For 12 crystals of space group Cmm2 that contain oxygen I calculated the volume per atom and formation energy with MACE-MPA-0 in MACE. The results are in the table that follows. The mean atomic mass in the table is not a calculated result. It follows directly from the chemical formula.

```
crystal      volume per atom (Å³)  mean atomic mass (u)  formation energy (eV/atom)
Hf2GeSnO8                  11.889                 56.36                      −2.696
HfSiGeSnO8                 10.628                 43.83                      −2.427
ZrNb2Pb3O9                 14.648                 69.51                      −2.238
Zr2HfSiO8                  11.709                 43.08                      −3.265
ZrHf4Pb5O15                14.702                 83.25                      −2.698
YScSi3N4O3                 11.598                 26.85                      −2.113
Zr2TiSiO8                  11.175                 32.20                      −3.140
ZrTi2Pb3O9                 14.809                 63.50                      −2.511
SiGeSn2O8                  10.620                 38.84                      −1.981
Hf2TiNbO8                  12.197                 52.15                      −3.291
ZrHf2Pb3O9                 14.780                 80.92                      −2.678
Zr2SiGeO8                  10.956                 34.26                      −2.763
```

ZrTi2Pb3O9 has the largest volume per atom in the table, at 14.809 Å³, and SiGeSn2O8 the smallest volume per atom, at 10.620 Å³. I see a tendency for the mean atomic mass to follow the volume per atom: where the volume per atom is larger, the mean atomic mass is mostly higher too. An example against the trend: YScSi3N4O3 has a larger volume per atom than HfSiGeSnO8, 11.598 Å³ compared with 10.628 Å³, and still a lower mean atomic mass, 26.85 u compared with 43.83 u.